For 12 sheets that contain bromine, net spin moment per atom and mean nearest-neighbour distance were calculated with PBEsol, using VASP. The table gives the results.

| crystal | net moment per atom (μB) | mean nearest-neighbour distance (Å) |
|---|---|---|
| MnCdBr4 | 0.833 | 2.6840 |
| Na2ReIBr5 | 0.333 | 2.6225 |
| Na2ReBr6 | 0.333 | 2.6073 |
| Zn3CoBr8 | 0.250 | 2.5699 |
| MnCdBrCl3 | 0.833 | 2.5656 |
| CdNi2Br6 | 0.444 | 2.5318 |
| CoNiBr4 | 0.811 | 2.5031 |
| VCrBr6 | 0.625 | 2.4838 |
| CrAlBr6 | 0.375 | 2.4829 |
| MgCuBr3Cl | 0.145 | 2.4708 |
| CoBrCl | 0.998 | 2.4307 |
| Cr2Br5Cl | 0.750 | 2.4226 |

Here the mean nearest-neighbour distance varies without a clear connection to the net spin moment per atom. Of all entries, CoBrCl shows the largest net spin moment per atom (0.998 μB) and MgCuBr3Cl the smallest (0.145 μB).